### Calculated elastic constant C44 and Young's modulus of crystals of three elements

Calculations with HISS in the unnamed plane-wave code yield the elastic constant C44 and Young's modulus of the 12 crystals of three elements in the table.

```
crystal                    C44 (GPa)  Young's modulus (GPa)
ZnCd3Te4 (P3m1)                 14.7                     46
LiGaSe2 (I-42d)                 31.9                     54
Be4CdTe5 (I-4m2)                41.7                     88
BaMgGa3 (I-4m2)                 49.4                     90
BaMgAl3 (I-4m2)                 51.8                     94
Mg2Sc6O (Fm-3m)                 66.8                    112
Mg2Sc6C (Fm-3m)                 71.5                    114
TiPtGe (half-Heusler)          101.0                    203
In3BN4 (P-43m)                 124.6                    251
TiNiGe (half-Heusler)          114.7                    253
TaW2Mo (Heusler)                95.6                    312
CaGeO3 (cubic perovskite)      159.7                    356
```

No crystal in the table exceeds the elastic constant C44 of CaGeO3 (159.7 GPa), and none falls below that of ZnCd3Te4 (14.7 GPa). Where the Young's modulus is higher, the elastic constant C44 is mostly higher too.

The tendency does not hold for TaW2Mo and In3BN4: the Young's modulus of TaW2Mo is higher (312 GPa against 251 GPa), but its elastic constant C44, 95.6 GPa, is lower than that of In3BN4, 124.6 GPa. Averaged over the 3 crystals that contain germanium, the elastic constant C44 is 125.1 GPa, against 60.9 GPa for the rest.